For 11 crystals of four elements, we calculated the formation energy, elastic constant C33, shear modulus and elastic constant C13 with PET-OMat-S, using UPET, and collect the results here.

| crystal | structure | formation energy (eV/atom) | C33 (GPa) | shear modulus (GPa) | C13 (GPa) |
|---|---|---|---|---|---|
| ZrHf4CN4 | R3m | −1.67 | 398.00 | 144.97 | 156.95 |
| Ti2Ta2VN5 | I4mm | −1.32 | 494.80 | 129.56 | 155.87 |
| CsNaNbSe2 | P3m1 | −0.59 | 43.67 | 8.67 | 12.47 |
| NiPd2PtSi2 | P-4m2 | −0.57 | 219.47 | 41.43 | 144.22 |
| Cd5Hg3SeS7 | R3m | −0.45 | 83.37 | 16.95 | 33.80 |
| NbWSi3Ge | P4mm | −0.31 | 376.84 | 127.80 | 94.60 |
| WMo3Si4Ge4 | I4mm | −0.23 | 377.36 | 139.13 | 83.98 |
| AlB2AsP2 | I-4m2 | −0.18 | 236.62 | 81.85 | 74.12 |
| AlTlAsP | P3m1 | −0.13 | 114.11 | 27.17 | 30.81 |
| V2NiMoSi2 | R3m | −0.11 | 288.89 | 34.12 | 102.45 |
| TbCoAgB2 | I-4m2 | −0.06 | 265.21 | 74.57 | 103.61 |

Of all entries, Ti2Ta2VN5 has the highest elastic constant C33, at 494.80 GPa, and CsNaNbSe2 the lowest, at 43.67 GPa. As the shear modulus rises, the elastic constant C33 mostly rises too, though not in every case. Compare AlB2AsP2 and V2NiMoSi2: AlB2AsP2 has the higher shear modulus, 81.85 GPa against 34.12 GPa, yet its elastic constant C33 of 236.62 GPa is lower than the 288.89 GPa found for V2NiMoSi2.